**Calculated minimum direct gaps of crystals of two elements**

Listed below are 6 crystals of two elements with their minimum direct gaps, as obtained from revPBE+D3(BJ) calculations in CP2K 2026.2. These calculations were performed on structures that had already been relaxed at the LDA level. The mean atomic mass listed in the table follows from the formula of each crystal rather than from the computed results.

| crystal | mean atomic mass (u) | minimum direct gap (eV) |
|---|---|---|
| CeO2 (I4_1/amd) | 57 | 1.550 |
| AlN (Pa-3) | 20 | 2.387 |
| AlN (zinc blende) | 20 | 4.351 |
| AlN (wurtzite) | 20 | 4.412 |
| AlN (NiAs type) | 20 | 5.404 |
| SiO2 (Ima2) | 20 | 6.120 |

The mean atomic mass and the minimum direct gap largely run in opposite directions: the larger the minimum direct gap, the lower the mean atomic mass in most cases. Among the listed crystals, the minimum direct gap of SiO2 is largest and that of CeO2 is smallest, with 6.120 eV and 1.550 eV respectively.